Calculated Fermi velocity and formation energy of crystals of three elements

This table gives Fermi velocity and formation energy for 15 crystals of three elements. The values are not measured. They were calculated with r2SCAN+rVV10, using the unnamed code.

| crystal | structure | mean Fermi velocity (×10⁵ m/s) | formation energy (eV/atom) |
|---|---|---|---|
| InCuPd2 | P4/mmm | 6.80 | -0.4387 |
| InCuPd2 | I4/mmm | 10.76 | -0.4551 |
| Ta2BP | R-3m | 4.75 | -0.7195 |
| TmInAg2 | Heusler | 1.48 | -0.3073 |
| MnRh2Sn | Heusler | 6.22 | -0.6320 |
| Fe2SeS | P-6m2 | 2.66 | -0.0389 |
| Al2RhIr | Heusler | 4.67 | -1.0896 |
| TaCo2Ir | P4/mmm | 3.60 | -0.3110 |
| ZrWSi2 | P-6m2 | 4.21 | -0.2123 |
| In2PN | P-3m1 | 7.44 | 0.3011 |
| InNi2Cu | I4/mmm | 6.85 | -0.0737 |
| TaNbP2 | P-6m2 | 4.20 | -1.0794 |
| SnBiBr | P3m1 | 8.13 | -0.2214 |
| ZnNiSb | half-Heusler | 9.00 | -0.2423 |
| TaNbC2 | P4/mmm | 9.01 | -0.7323 |

Among these crystals, the formation energy ranges from -1.0896 eV/atom for Al2RhIr to 0.3011 eV/atom for In2PN. The Fermi velocity does not follow the formation energy in any clear way for these crystals. Averaged over the 4 crystals that contain tantalum, the formation energy is -0.7106 eV/atom. Averaged over the rest, it is -0.3100 eV/atom. The formation energy of Ta2BP is -0.7195 eV/atom and that of TaNbC2 is -0.7323 eV/atom, almost the same. Their Fermi velocities, 4.75 ×10⁵ m/s and 9.01 ×10⁵ m/s, differ clearly.